Calculated values of change in volume per atom and distance to the site's neighbours for 11 strontium-doped crystals that contain oxygen follow. Method: PBEsol, program: unnamed code.

| crystal | crystal structure | defect | change in volume (%) | mean distance to neighbours (Å) |
|---|---|---|---|---|
| Ba2ZrO4 | I4/mmm | Sr-doped, cell of 35 atoms | -0.826 | 2.81 |
| KPd2O3 | R-3m | Sr-doped, cell of 48 atoms | -0.709 | 2.55 |
| CaHf2PbO6 | Imm2 | Sr-doped, cell of 40 atoms | 0.754 | 2.54 |
| Y3TaO7 | Cmcm | Sr-doped, cell of 44 atoms | 1.233 | 2.58 |
| LaYO3 | R32 | Sr-doped, cell of 30 atoms | 1.670 | 2.52 |
| CaAl2O4 | P2_1/m | Sr-doped, cell of 28 atoms | 1.895 | 2.48 |
| YTaO4 | P2/c | Sr-doped, cell of 24 atoms | 3.175 | 2.49 |
| TiO2 | P4_2/mnm | Sr-doped, cell of 48 atoms | 3.847 | 2.32 |
| Ba2ScNbO6 | Fm-3m | Sr-doped, cell of 40 atoms | 4.093 | 2.31 |
| MgVO2 | C2/m | Sr-doped, cell of 32 atoms | 4.523 | 2.32 |
| PbTiO3 | P4mm | Sr-doped, cell of 40 atoms | 9.177 | 2.37 |

Crystals with a larger distance to the site's neighbours mostly have a smaller change in volume per atom. The trend breaks for Sr-doped PbTiO3 and Sr-doped Ba2ScNbO6. Although the distance to the site's neighbours of Sr-doped PbTiO3 is larger, at 2.37 Å against 2.31 Å, its change in volume per atom of 9.177 % is larger than the 4.093 % of Sr-doped Ba2ScNbO6. Sr-doped Ba2ZrO4 has the largest distance to the site's neighbours in the table, 2.81 Å, and Sr-doped Ba2ScNbO6 the smallest, 2.31 Å.